The table below lists the Poisson's ratio, longitudinal speed of sound and density of 12 crystals of space group Fm-3m, calculated with PBEsol in Quantum ESPRESSO 7.5. The mean atomic mass is not a result of the calculations. It follows directly from the chemical formula.

| crystal | Poisson's ratio | longitudinal speed of sound (km/s) | mean atomic mass (u) | density (g/cm³) |
|---|---|---|---|---|
| Sr2TiSnO6 | 0.2556 | 7.26 | 43.8 | 5.78 |
| Ti6AlInC2 | 0.2317 | 7.64 | 45.3 | 5.19 |
| Cs2MgZnF6 | 0.2867 | 4.79 | 46.9 | 5.32 |
| BaSrNb2O6 | 0.2908 | 7.01 | 50.7 | 6.33 |
| VCr3 | 0.3187 | 7.37 | 51.7 | 7.47 |
| NbV3 | 0.4279 | 5.60 | 61.4 | 7.23 |
| VMo3 | 0.3138 | 6.57 | 84.7 | 9.59 |
| Cr3W | 0.3036 | 6.36 | 85.0 | 11.42 |
| NbMo3 | 0.3093 | 6.37 | 95.2 | 10.03 |
| Ba3Sr | 0.2462 | 2.23 | 124.9 | 3.69 |
| VW3 | 0.3104 | 5.31 | 150.6 | 16.71 |
| RbW3 | 0.3680 | 3.98 | 159.2 | 14.88 |

A higher density mostly goes with a higher Poisson's ratio in this table. An exception: Cr3W has a higher density than NbV3 (11.42 g/cm³ and 7.23 g/cm³), but the Poisson's ratio of Cr3W, 0.3036, is lower than that of NbV3, 0.4279. The tendency fails for NbMo3 and VCr3 too. Although the density of NbMo3, 10.03 g/cm³, is higher than that of VCr3, 7.47 g/cm³, the Poisson's ratio of NbMo3, 0.3093, is lower than that of VCr3, 0.3187. Averaged over the 4 crystals that contain vanadium, the Poisson's ratio is 0.3427, compared with 0.2865 for the remaining crystals. Reading down the Poisson's ratio column, the highest value is that of NbV3, 0.4279, and the lowest value is that of Ti6AlInC2, 0.2317. The series VCr3 0.3187, VMo3 0.3138, VW3 0.3104 varies only one element down a group of the periodic table. The Poisson's ratio falls at every step.